Films with (100) faces: ionisation energy, minimum direct gap and electron affinity

We calculated the ionisation energy, minimum direct gap and electron affinity of 10 films with (100) faces with HSE06@PBE, using GPAW 26.7.0. The results are collected in the table. Before these calculations, all structures had already been relaxed with r2SCAN.

```json
[
  {"crystal": "SiGe3(100)", "crystal structure": "C2/m", "film": "19.5 Å, H-capped", "ionisation energy (eV)": 4.67, "minimum direct gap (eV)": 1.25, "electron affinity (eV)": 3.4},
  {"crystal": "RbAuI3(100)", "crystal structure": "C2/m", "film": "5.9 Å", "ionisation energy (eV)": 5.56, "minimum direct gap (eV)": 1.41, "electron affinity (eV)": 4.2},
  {"crystal": "Zn3TeSeS(100)", "crystal structure": "Imm2", "film": "4.0 Å", "ionisation energy (eV)": 5.81, "minimum direct gap (eV)": 2.82, "electron affinity (eV)": 3.0},
  {"crystal": "Cd2TeSe(100)", "crystal structure": "Pmn2_1", "film": "4.5 Å", "ionisation energy (eV)": 6.06, "minimum direct gap (eV)": 2.66, "electron affinity (eV)": 3.4},
  {"crystal": "InTlS2(100)", "crystal structure": "I4/mcm", "film": "11.6 Å", "ionisation energy (eV)": 6.39, "minimum direct gap (eV)": 1.67, "electron affinity (eV)": 4.7},
  {"crystal": "Cd3SeS2(100)", "crystal structure": "Imm2", "film": "10.4 Å", "ionisation energy (eV)": 6.46, "minimum direct gap (eV)": 2.29, "electron affinity (eV)": 4.2},
  {"crystal": "GaB2N3(100)", "crystal structure": "Imm2", "film": "4.1 Å", "ionisation energy (eV)": 6.55, "minimum direct gap (eV)": 2.41, "electron affinity (eV)": 4.3},
  {"crystal": "ZrSiGe2O8(100)", "crystal structure": "Cmmm", "film": "9.3 Å", "ionisation energy (eV)": 8.13, "minimum direct gap (eV)": 2.73, "electron affinity (eV)": 5.4},
  {"crystal": "SiGeO4(100)", "crystal structure": "Cmmm", "film": "12.1 Å", "ionisation energy (eV)": 9.44, "minimum direct gap (eV)": 4.87, "electron affinity (eV)": 4.6},
  {"crystal": "SiO2(100)", "crystal structure": "rutile", "film": "10.5 Å", "ionisation energy (eV)": 9.96, "minimum direct gap (eV)": 6.74, "electron affinity (eV)": 3.2}
]
```

There was a general trend in the table for the minimum direct gap to be larger when the ionisation energy was higher. The trend did not hold for Cd3SeS2(100) and Zn3TeSeS(100): Cd3SeS2(100) had the higher ionisation energy (6.46 eV, against 5.81 eV for Zn3TeSeS(100)), but its minimum direct gap, 2.29 eV, was smaller than that of Zn3TeSeS(100), 2.82 eV.

The minimum direct gap ranged from 1.25 eV for SiGe3(100) to 6.74 eV for SiO2(100). The 3 crystals that contain oxygen had a mean minimum direct gap of 4.78 eV, the others one of 2.07 eV.